Below, the density, density of states near the Fermi level and mean nearest-neighbour distance are listed for 10 crystals that contain phosphorus. These values were obtained from calculations with AM05 in SIESTA 5.4.2. No calculation was needed for the mean atomic mass, since it follows from the formula.

| crystal | structure | mean atomic mass (u) | density (g/cm³) | DOS within 0.2 eV of the Fermi level (states/eV per atom) | mean nearest-neighbour distance (Å) |
|---|---|---|---|---|---|
| YP | rock salt | 60 | 4.5 | 0.1 | 2.80 |
| SnPbBiP | R3m | 141 | 7.0 | 0.4 | 2.79 |
| Cd2PCl | R-3m | 73 | 5.5 | 0.2 | 2.72 |
| CaCuP | P6_3/mmc | 45 | 4.1 | 0.1 | 2.55 |
| TaNb3As2P2 | Pmm2 | 84 | 8.5 | 0.2 | 2.54 |
| BaRu2P2 | I4/mmm | 80 | 6.9 | 0.3 | 2.53 |
| GeSnP2 | I-42d | 63 | 4.7 | 0.2 | 2.47 |
| CaCoNiP2 | I-4m2 | 44 | 5.3 | 0.8 | 2.38 |
| VMnP2 | Pmn2_1 | 42 | 5.8 | 0.8 | 2.30 |
| TaP4 | P4/mmm | 61 | 6.2 | 0.4 | 2.30 |

The density of states near the Fermi level and the mean nearest-neighbour distance broadly run in opposite directions: the crystals with a higher density of states near the Fermi level mostly have a smaller mean nearest-neighbour distance. This does not hold for SnPbBiP and GeSnP2. The density of states near the Fermi level of SnPbBiP is higher (0.4 states/eV per atom against 0.2 states/eV per atom), but its mean nearest-neighbour distance is larger, at 2.79 Å against 2.47 Å. Calculations of this kind do not show whether all of these crystals can be made, and some of them exist only on paper.